The following table summarizes calculated change in volume per atom and density of states near the Fermi level for 9 lithium-doped crystals. The calculations employed HSE06 as implemented in the unnamed code.

```
crystal   crystal structure                      defect  change in volume (%)  DOS within 0.4 eV of the Fermi level (states/eV per atom)
AlRu              CsCl type  Li-doped, cell of 32 atoms                 -0.39                                                      0.644
Mg3Sc2Ru             P4/mmm  Li-doped, cell of 54 atoms                 -0.20                                                      0.344
W                       bcc  Li-doped, cell of 32 atoms                 -0.64                                                      0.320
TiN               rock salt  Li-doped, cell of 32 atoms                 -0.70                                                      0.315
MoN                  P6_3mc  Li-doped, cell of 32 atoms                 -0.89                                                      0.293
WSi2                 I4/mmm  Li-doped, cell of 27 atoms                  0.06                                                      0.239
Cu3Ge              P6_3/mmc  Li-doped, cell of 24 atoms                  0.10                                                      0.218
BaMg2Ge2             I4/mmm  Li-doped, cell of 25 atoms                 -0.50                                                      0.188
Sr2Cu3O5               Cmmm  Li-doped, cell of 40 atoms                 -1.12                                                      0.149
```

Of all entries, Li-doped AlRu shows the highest density of states near the Fermi level, 0.644 states/eV per atom, whereas the density of states near the Fermi level of Li-doped Sr2Cu3O5, 0.149 states/eV per atom, is the lowest. The density of states near the Fermi level and the change in volume per atom do not appear to be correlated in any systematic way for these crystals.